For 9 crystals that contain bismuth, the maximum atomic spin moment and band gap on the k-point mesh below were computed with r2SCAN using VASP 6.6.1. Before these calculations, the structures were relaxed using PBE+U. Zero stands for any gap under 0.1 eV. The mean atomic mass follows directly from the formula.

| crystal | structure | max. spin moment of an atom (μB) | mean atomic mass (u) | gap on the k-point mesh (eV) |
|---|---|---|---|---|
| Mg2VBiO6 | Cmcm | 0.00 | 40 | 3.5 |
| Al2Ni2Bi2O9 | Pbam | 0.93 | 49 | 0.2 |
| RbNiBiF6 | Imma | 1.75 | 52 | 3.2 |
| V2Ga2Bi2O9 | Pbam | 1.78 | 54 | 0.8 |
| V3Tl2BiO8 | C2/m | 1.79 | 64 | 0.1 |
| BaNi2Bi2O7 | R32 | 1.84 | 65 | 1.4 |
| Co2Bi3O7 | Cmc2_1 | 2.37 | 71 | 0.0 |
| Na4Co3BiO8 | R-3m | 2.83 | 38 | 0.1 |
| Fe2BiSb2O7 | P2_1 | 4.03 | 56 | 0.0 |

The maximum atomic spin moment ranges from 0.00 μB for Mg2VBiO6 to 4.03 μB for Fe2BiSb2O7. Crystals with a larger band gap on the k-point mesh mostly have a smaller maximum atomic spin moment. Compare BaNi2Bi2O7 and Al2Ni2Bi2O9: the band gap on the k-point mesh is 1.4 eV against 0.2 eV, so larger for BaNi2Bi2O7, but the maximum atomic spin moment of BaNi2Bi2O7, 1.84 μB, is larger than the 0.93 μB of Al2Ni2Bi2O9. For the 3 crystals that contain vanadium, the maximum atomic spin moment averages 1.19 μB. For the others it averages 2.29 μB.